Calculated values of bulk modulus, shear modulus and mean nearest-neighbour distance follow for 14 crystals that contain palladium. Method: MACE-MPA-0. Program: MACE 0.3.16. Mean atomic mass is taken from the formula rather than calculated.

```
crystal               bulk modulus (GPa)  shear modulus (GPa)  mean nearest-neighbour distance (Å)  mean atomic mass (u)
Pd2TeS3 (P2_1)                     81.55                   23                                2.446                 72.77
Pd2SiGe (Pmc2_1)                  123.43                   50                                2.482                 78.39
SrPdPt4 (P-6m2)                   148.32                   59                                2.787                162.39
Fe5Co2Pd3 (P4/mmm)                162.75                   63                                2.557                 71.64
NiPdSi2 (Pmn2_1)                  159.31                   67                                2.356                 55.32
CoPdSn2 (Pnnm)                    102.03                   32                                2.644                100.69
Ni3Pd (Cmmm)                      197.17                   87                                2.575                 70.62
HgPd2Pt (C2/m)                    152.86                   41                                2.816                152.13
Ni5Pd2Pt (Cmmm)                   194.81                   79                                2.581                 87.67
Pd4Se3O (I-42m)                    74.89                   14                                2.280                 84.82
Fe2CoNi2Pd2Pt (Pmmm)              188.76                   86                                2.596                 86.99
MnNi9PdPt (P4mm)                  194.51                   91                                2.542                 73.72
Cu6PdRhN2 (P4/mmm)                149.74                   57                                2.094                 61.86
MnFe2Ni6Pd3 (Pm)                  179.85                   83                                2.529                 69.84
```

As a rule, though with exceptions, a crystal with a larger mean nearest-neighbour distance here also has a higher mean atomic mass. Not every pair follows the tendency. Ni3Pd has a larger mean nearest-neighbour distance than Pd4Se3O (2.575 Å and 2.280 Å), but its mean atomic mass is lower (70.62 u and 84.82 u). The smallest mean nearest-neighbour distance is that of Cu6PdRhN2, 2.094 Å. The largest is that of HgPd2Pt, 2.816 Å.